The table below lists the change in volume per atom, substitution energy and distance to the site's neighbours of 20 silicon-doped crystals, calculated with PBEsol in VASP 6.6.1.

```
crystal       crystal structure                                                                 defect  change in volume (%)  substitution energy (eV)  mean distance to neighbours (Å)
Ti3Al                  P6_3/mmc                                             Si-doped, cell of 24 atoms                 −1.22                      −0.9                           2.7831
BN                  zinc blende                                             Si-doped, cell of 54 atoms                  3.83                      11.6                           1.8197
Al6AsP5                      Cm                                             Si-doped, cell of 36 atoms                  0.74                       2.6                           2.4222
SrHfSb2                    R-3m                                             Si-doped, cell of 28 atoms                 −1.16                       1.0                           2.9403
Ti4As3                    I-43d                                             Si-doped, cell of 28 atoms                 −0.31                       0.4                           2.6071
Al5GaSb2As4                  Cm                                             Si-doped, cell of 24 atoms                 −0.29                       1.6                           2.4545
Al6SbAsP4                    Cm                                             Si-doped, cell of 36 atoms                  0.45                       2.0                           2.4089
C                       diamond                                             Si-doped, cell of 32 atoms                  5.02                       3.8                           1.7498
ScAl3C3                P6_3/mmc                                             Si-doped, cell of 42 atoms                 −0.77                       0.2                           1.9325
Al2In4Sb3As3               P3m1                                             Si-doped, cell of 36 atoms                 −1.79                       1.0                           2.4813
RuAs2                      Pnnm                                             Si-doped, cell of 24 atoms                 −0.36                       0.7                           2.4416
NbAl10W                    P312                                             Si-doped, cell of 48 atoms                 −0.43                       0.0                           2.7812
Al3Ga2P5                   Imm2                                             Si-doped, cell of 30 atoms                 −1.06                       1.2                           2.2780
GaAlN2                     P3m1                                             Si-doped, cell of 48 atoms                  0.27                       2.4                           1.8009
Ga2InP3                    P3m1                                             Si-doped, cell of 24 atoms                 −0.23                       1.2                           2.3105
LuNiBi                    I-4m2      Si-doped, −1% biaxial strain in the (001) plane, cell of 24 atoms                 −0.97                       0.1                           2.5950
InAlSb2                     R3m  Si-doped, +0.75% biaxial strain in the (0001) plane, cell of 28 atoms                 −0.04                       1.4                           2.6886
AlFeBi2O6                    R3                                             Si-doped, cell of 40 atoms                 −0.57                       0.6                           1.8188
ZrHf3O8                    Pmm2                                             Si-doped, cell of 24 atoms                 −0.98                       3.0                           1.6904
Ti2CN                    P4/mmm                                             Si-doped, cell of 32 atoms                  3.64                       4.0                           2.2909
```

The largest change in volume per atom belongs to Si-doped C, and the smallest to Si-doped Al2In4Sb3As3. As a rule, the substitution energy and the change in volume per atom go up together here, though not in every case. Si-doped Al2In4Sb3As3 does not fit this tendency. Its substitution energy is higher than that of Si-doped NbAl10W (1.0 eV against 0.0 eV), yet its change in volume per atom is smaller (−1.79 % against −0.43 %).

The defects are neutral, and their energies are for atoms exchanged with the pure elements.